### Crystals of space group I-4 that contain sulfur and their calculated effective electron masses

For 7 crystals of space group I-4 that contain sulfur, the effective electron masses given below were obtained from optB88-vdW calculations performed in VASP. Structural relaxation preceded the calculations and was carried out with r2SCAN. The column for mean atomic mass is derived from the formula and does not depend on the calculations.

```
crystal    mean atomic mass (u)  electron mass (mₑ)
Li2GaInS4                 40.83                0.33
Li2CuPS4                  29.58                1.28
LaLuNb2S8                 63.01                1.30
K2GaInS4                  48.87                0.34
CuAg2PS4                  54.81                0.19
Na2CuPS4                  33.59                0.32
Na2GaInS4                 44.85                0.28
```

The effective electron mass of LaLuNb2S8, 1.30 mₑ, is the largest effective electron mass in the set. At the other end lies CuAg2PS4, with 0.19 mₑ. No clear relation between mean atomic mass and effective electron mass is apparent in this table. For Li2GaInS4 0.33 mₑ, Na2GaInS4 0.28 mₑ, K2GaInS4 0.34 mₑ, which differ only in one element taken down a group, the effective electron mass rises at some steps and falls at others. Averaged over the 3 crystals that contain indium, the effective electron mass is 0.32 mₑ. For the remaining crystals, the mean is 0.77 mₑ.